The following density and Young's modulus of 16 crystals of space group R3m were calculated with MACE at the MACE-MPA-0+D3(BJ) level.

```
crystal,density (g/cm³),Young's modulus (GPa)
BiAsTe2S,6.594,30.34
Ga4In3Sb4As3,5.521,57.82
MgZn3CdSe5,4.912,51.22
BiSbSe3,6.909,42.43
ZnGeN2,5.818,193.34
KGdTeSe,5.266,51.85
InCdSbS,5.271,38.09
Li2Mg2CO,2.291,163.62
Al3GaSbAs3,4.287,82.33
WSe2,9.282,103.28
SrTiO3,5.051,192.97
MgCdSeS,4.009,37.37
Zn2Ga2CdO6,6.008,91.90
AlSe,3.586,53.22
Zn2Be3Cd2S7,3.904,78.85
BiSbTeSe2,7.038,42.59
```

The table gives no sign of a systematic relation between density and Young's modulus. Averaged over the 3 crystals that contain magnesium, the density is 3.737 g/cm³, compared with 5.733 g/cm³ for the rest. Among these crystals, the highest density belongs to WSe2 and the lowest density to Li2Mg2CO.

These results do not tell whether each crystal can be prepared, and some of the structures exist only on paper.